The table below lists the mean nearest-neighbour distance and minimum optical phonon frequency of 11 crystals of space group Immm, all calculated with SevenNet-l3i5 in SevenNet 0.13.0.

```json
[
  {"crystal": "Sc3Ti2N3O4", "mean nearest-neighbour distance (Å)": 1.9739, "min. optical phonon at Γ (cm⁻¹)": -303},
  {"crystal": "Ti3TaO8", "mean nearest-neighbour distance (Å)": 1.9884, "min. optical phonon at Γ (cm⁻¹)": 80},
  {"crystal": "Nb3CrO8", "mean nearest-neighbour distance (Å)": 2.0213, "min. optical phonon at Γ (cm⁻¹)": 83},
  {"crystal": "HfMo3O8", "mean nearest-neighbour distance (Å)": 2.0463, "min. optical phonon at Γ (cm⁻¹)": -112},
  {"crystal": "Sc3Hf2N3O4", "mean nearest-neighbour distance (Å)": 2.0532, "min. optical phonon at Γ (cm⁻¹)": -315},
  {"crystal": "Sc3Zr2N3O4", "mean nearest-neighbour distance (Å)": 2.0712, "min. optical phonon at Γ (cm⁻¹)": -314},
  {"crystal": "Zr2GeO6", "mean nearest-neighbour distance (Å)": 2.1338, "min. optical phonon at Γ (cm⁻¹)": -244},
  {"crystal": "Zr4TiO10", "mean nearest-neighbour distance (Å)": 2.1734, "min. optical phonon at Γ (cm⁻¹)": -211},
  {"crystal": "Sc6GaN7", "mean nearest-neighbour distance (Å)": 2.2235, "min. optical phonon at Γ (cm⁻¹)": 51},
  {"crystal": "Co2Ir", "mean nearest-neighbour distance (Å)": 2.5342, "min. optical phonon at Γ (cm⁻¹)": 121},
  {"crystal": "KNa2Cl3", "mean nearest-neighbour distance (Å)": 2.8621, "min. optical phonon at Γ (cm⁻¹)": 63}
]
```

If we sort the crystals by minimum optical phonon frequency, the mean nearest-neighbour distance values come out in no recognisable order. The minimum optical phonon frequency ranges from -315 cm⁻¹ for Sc3Hf2N3O4 up to 121 cm⁻¹ for Co2Ir. The mean minimum optical phonon frequency is -167 cm⁻¹ for the 8 crystals that contain oxygen and 78 cm⁻¹ for those that do not. Look at the signs in the phonon table. Any negative entry is how an imaginary frequency is written, and an imaginary frequency tells us the structure is not stable in this form.